**Defect formation energy and maximum shift of a host atom of point defects in crystals that contain nitrogen**

Calculations with MACE-MPA-0 in MACE give the defect formation energy and maximum shift of a host atom of 10 point defects in crystals that contain nitrogen, collected in the table below.

| crystal | crystal structure | defect | defect formation energy (eV) | max. shift of a host atom (Å) |
|---|---|---|---|---|
| Si5GeN8 | Pm | N vacancy (site 6 of 8), cell of 27 atoms | 4.7 | 0.12 |
| AlBN2 | R3m | B vacancy, cell of 27 atoms | 3.9 | 0.53 |
| ScAl2N3 | P6_3mc | Sc interstitial, cell of 49 atoms | 3.7 | 1.08 |
| InN | rock salt | C interstitial, cell of 33 atoms | 2.9 | 0.62 |
| Ga3InN4 | Amm2 | N vacancy (next to 3 Ga and 1 In), −0.5% biaxial strain in the (010) plane, cell of 31 atoms | 2.2 | 0.43 |
| Zr2HfN3 | I4/mmm | H interstitial, cell of 31 atoms | 0.8 | 0.12 |
| Ti2N | I4_1/amd | N vacancy, cell of 29 atoms | 0.3 | 0.10 |
| Si3N4 | P31c | Li interstitial, cell of 29 atoms | -0.9 | 0.07 |
| Zr2CN | P4/mmm | N-on-C antisite, cell of 32 atoms | -1.7 | 0.02 |
| TiWN2 | Pmm2 | Ti-on-W antisite, cell of 32 atoms | -2.3 | 0.01 |

Where the maximum shift of a host atom is larger, the defect formation energy is mostly higher too. Not every pair fits. With a maximum shift of a host atom of 0.62 Å, the C interstitial in InN is ahead of the N vacancy in Si5GeN8 at 0.12 Å, but its defect formation energy of 2.9 eV is lower than the 4.7 eV of the N vacancy in Si5GeN8. The N vacancy in Si5GeN8 tops the list for defect formation energy with 4.7 eV, while the Ti-on-W antisite in TiWN2 comes last with -2.3 eV.